The table lists the minimum direct gaps of 8 crystals that contain tin, calculated with HSE06 in the unnamed code. The geometries used here come from earlier relaxations with r2SCAN. The mean atomic mass is not a calculated result. It follows directly from the formula.

| crystal | structure | minimum direct gap (eV) | mean atomic mass (u) |
|---|---|---|---|
| PtSnSe4 | Imma | 1.067 | 105 |
| BeAg2SnS4 | I-4 | 2.077 | 59 |
| HfSnS4 | I-4 | 2.702 | 71 |
| SnO2 | P4_2/nmc | 2.807 | 50 |
| TiSnO4 | I4_1md | 3.434 | 38 |
| BaHfSn2O7 | Imma | 3.798 | 60 |
| SrCaSn2O6 | P4/mmm | 4.272 | 46 |
| Mg2SiSnO6 | R3 | 5.528 | 29 |

The minimum direct gap ranges from 1.067 eV for PtSnSe4 to 5.528 eV for Mg2SiSnO6. There is a tendency for the mean atomic mass to be lower when the minimum direct gap is larger. The tendency does not hold for BaHfSn2O7 and SnO2. Although BaHfSn2O7 has a larger minimum direct gap (3.798 eV against 2.807 eV), its mean atomic mass of 60 u is higher than the 50 u of SnO2. The 5 crystals that contain oxygen have a mean minimum direct gap of 3.968 eV, the others a mean of 1.949 eV.